This table covers 12 crystals that contain tellurium. It gives their effective electron mass, electronic permittivity and transverse speed of sound, calculated with PBEsol. The program was VASP. The mean atomic mass is taken directly from the formula. Some of these crystals exist only as calculations. Whether all of them can be made is not shown here.

| crystal | mean atomic mass (u) | electron mass (mₑ) | electronic relative permittivity | transverse speed of sound (km/s) |
|---|---|---|---|---|
| Mg3ZnCd2Te6 (Cm) | 94.06 | 0.11 | 7.15 | 1.7 |
| Rb6TeSe2 (Immm) | 88.71 | 0.30 | 3.46 | 1.4 |
| Mg3CdTe4 (Cm) | 86.97 | 0.15 | 6.19 | 1.6 |
| MgZn2Te2Se (I-4m2) | 81.54 | 0.12 | 7.39 | 2.0 |
| Be3CdTe4 (Cm) | 81.23 | 0.43 | 7.85 | 2.3 |
| Mg2TeSe (Pmn2_1) | 63.80 | 0.18 | 5.28 | 1.9 |
| Mg3CdTeSeS2 (Pmm2) | 57.00 | 0.20 | 5.26 | 2.1 |
| BaTeO4 (I4_1/a) | 54.82 | 0.49 | 3.64 | 2.1 |
| Mg4TeSe2S (I-42m) | 51.85 | 0.20 | 4.89 | 2.1 |
| Mg4TeSeS2 (P3m1) | 45.99 | 0.22 | 4.78 | 2.2 |
| TeO3 (R-3c) | 43.90 | 0.48 | 5.30 | 4.0 |
| MoTeO6 (P4mm) | 39.94 | 0.34 | 5.77 | 4.8 |

In most cases a higher transverse speed of sound goes with a lower mean atomic mass. This is a tendency, not a law. An exception: Be3CdTe4 has a higher transverse speed of sound than BaTeO4 (2.3 km/s against 2.1 km/s). Its mean atomic mass is higher all the same (81.23 u against 54.82 u). The mean transverse speed of sound is 3.6 km/s for the 3 crystals that contain oxygen, and 1.9 km/s for the rest. MoTeO6 has the highest transverse speed of sound in the table, 4.8 km/s. Rb6TeSe2 has the lowest transverse speed of sound, 1.4 km/s.